Results for nickel-doped crystals: substitution energy and distance to the site's neighbours

This table summarises the substitution energy and distance to the site's neighbours of 9 nickel-doped crystals. Each value comes from an r2SCAN calculation run in the unnamed code.

```
crystal    crystal structure                      defect  substitution energy (eV)  mean distance to neighbours (Å)
ZnAl2O4               spinel  Ni-doped, cell of 56 atoms                      5.94                           1.9635
MgAl2O4                 Cmcm  Ni-doped, cell of 70 atoms                      5.69                           1.9610
Li2ZrTeO6                 R3  Ni-doped, cell of 40 atoms                      3.64                           2.0339
Li2O                    Pnma  Ni-doped, cell of 48 atoms                      3.60                           2.1576
LiOsO3                  R-3c  Ni-doped, cell of 40 atoms                      2.49                           1.8953
Zr2Rh                 I4/mcm  Ni-doped, cell of 24 atoms                      0.80                           2.7593
In3Ag               P6_3/mmc  Ni-doped, cell of 24 atoms                      0.31                           2.7868
Cr3Rh                  Pm-3n  Ni-doped, cell of 32 atoms                     -0.01                           2.4866
Zn2Al7                 P-31m  Ni-doped, cell of 27 atoms                     -0.90                           2.7327
```

The substitution energy ranges from -0.90 eV for Ni-doped Zn2Al7 to 5.94 eV for Ni-doped ZnAl2O4. On the whole, the substitution energy tends to fall as the distance to the site's neighbours rises. Compare Ni-doped ZnAl2O4 with Ni-doped LiOsO3: the former has the larger distance to the site's neighbours, at 1.9635 Å against 1.8953 Å, but its substitution energy of 5.94 eV is higher than the 2.49 eV of Ni-doped LiOsO3.

The energies below are for neutral defects, taking the pure elements as the source and sink of the exchanged atoms.